Maximum atomic spin moment and maximum gap near the Fermi level were calculated for 19 point defects in crystals that contain oxygen with BLYP in SIESTA and are collected below. Relaxation was done separately, with PBEsol.

```
crystal     crystal structure                                                                 defect  max. spin moment of an atom (μB)  max. gap near the Fermi level (eV)
BaAlBO3F2               P-62c                                              K-doped, cell of 48 atoms                             0.065                               6.582
ZrO2                 P4_2/nmc                                             Ga-doped, cell of 24 atoms                             0.124                               3.981
Li2TaNbO6                  R3                             Li vacancy (site 2 of 2), cell of 39 atoms                             0.133                               3.177
Mg2SiO4                spinel                                             Al-doped, cell of 28 atoms                             0.136                               5.010
Ba3Hf2TiO9              P-3m1                             Ba vacancy (site 1 of 2), cell of 29 atoms                             0.278                               2.463
GaCuW2O8                   P2                                              N-doped, cell of 24 atoms                             0.373                               0.994
LiTi2InO6                  R3                                           In vacancy, cell of 39 atoms                             0.404                               3.034
NaRhO2                   R-3m  Pt-doped, +0.75% biaxial strain in the (0001) plane, cell of 28 atoms                             0.460                               1.086
TaNbO5                 Pmc2_1                                             Mo-doped, cell of 28 atoms                             0.490                               2.088
SnSeO4                   Pnma                                             In-doped, cell of 24 atoms                             0.558                               0.936
HfSi2GeO8                 I-4                             Si vacancy (site 1 of 2), cell of 23 atoms                             0.693                               2.580
HfSiO4               I4_1/amd                                             Nb-doped, cell of 36 atoms                             0.747                               3.253
SnSiO4                   P2_1                                              N-doped, cell of 24 atoms                             0.781                               1.182
Y2O3                     C2/m                                             Ta-doped, cell of 45 atoms                             0.971                               3.643
Zr3GeO8                 I-42m                                              V-doped, cell of 24 atoms                             1.002                               0.903
LiHf2BiO6                  R3                                             Ni-doped, cell of 40 atoms                             1.021                               0.908
GeNi2O4                spinel                                             Ga-doped, cell of 28 atoms                             1.506                               0.513
HfTiNi2O6                  R3                                             Au-doped, cell of 40 atoms                             1.546                               0.361
MgCoGeO4                 Imma              O vacancy (next to 1 Co, 1 Ge and 2 Mg), cell of 27 atoms                             2.532                               0.233
```

The largest maximum gap near the Fermi level belongs to K-doped BaAlBO3F2 (6.582 eV) and the smallest to the O vacancy in MgCoGeO4 (0.233 eV). In most rows a larger maximum atomic spin moment goes with a smaller maximum gap near the Fermi level. Exception: Ta-doped Y2O3 has the larger maximum atomic spin moment (0.971 μB vs 0.373 μB for N-doped GaCuW2O8), but its maximum gap near the Fermi level is larger (3.643 eV vs 0.994 eV). One more deviation concerns Nb-doped HfSiO4 and the Ba vacancy in Ba3Hf2TiO9. Of the two, Nb-doped HfSiO4 has the larger maximum atomic spin moment, 0.747 μB to 0.278 μB. Its maximum gap near the Fermi level (3.253 eV) is nevertheless larger than that of the Ba vacancy in Ba3Hf2TiO9 (2.463 eV). Crystals that contain germanium: 4, mean maximum gap near the Fermi level 1.057 eV. All others: mean 2.580 eV.